Films with (100) faces: computed density of states near the Fermi level and work function

For 6 films with (100) faces, the density of states near the Fermi level and work function were calculated with PBEsol+D3(BJ) using VASP. The values are given below. Prior to these calculations, the geometries were relaxed using another method, PBE.

```
crystal	crystal structure	film	DOS within 0.2 eV of the Fermi level (states/eV per atom)	work function (eV)
InBi(100)	–	10 Å, Bi at the surface	0.397	4.030
In2BiSb(100)	–	10 Å, Sb at the surface	0.349	4.123
Al3Ga(100)	P2_1/m	13.3 Å	0.418	4.233
AlAg(100)	P2/m	13.5 Å	0.342	4.244
In2BiAs(100)	–	10 Å, As at the surface	0.290	4.319
La2CuO4(100)	I4/mmm	10.0 Å	0.243	4.394
```

Density of states near the Fermi level and work function run roughly against each other: the crystals with a higher density of states near the Fermi level mostly have a smaller work function. An exception is found for Al3Ga(100) and InBi(100): Al3Ga(100) has the higher density of states near the Fermi level of the two (0.418 states/eV per atom against 0.397 states/eV per atom), yet its work function is larger (4.233 eV against 4.030 eV). In terms of density of states near the Fermi level, Al3Ga(100) comes out on top with 0.418 states/eV per atom, and La2CuO4(100) at the bottom with 0.243 states/eV per atom.